**Transverse speed of sound, minimum optical phonon frequency and elastic constant C12 for a set of crystals that contain iron**

Listed are 6 crystals that contain iron together with their transverse speed of sound, minimum optical phonon frequency and elastic constant C12. The values were calculated in SIESTA 5.4.2 with WC.

| crystal | structure | transverse speed of sound (km/s) | min. optical phonon at Γ (cm⁻¹) | C12 (GPa) |
|---|---|---|---|---|
| NbFeSb | half-Heusler | 3.105 | 210.79 | 104.08 |
| TaFeSb | half-Heusler | 2.916 | 183.99 | 112.82 |
| AlFeBi2O6 | R3 | 2.835 | 99.09 | 136.02 |
| VFeSb | half-Heusler | 2.496 | 219.66 | 105.92 |
| Fe3Au | Cu3Au type | 2.157 | 148.60 | 175.50 |
| FeAu3 | Cu3Au type | 0.739 | 91.49 | 169.56 |

Taken as a whole, the data suggest that a higher transverse speed of sound is usually accompanied by a lower elastic constant C12. An exception is TaFeSb compared with VFeSb: its transverse speed of sound is higher, 2.916 km/s against 2.496 km/s, yet its elastic constant C12, 112.82 GPa, is higher than the 105.92 GPa of VFeSb.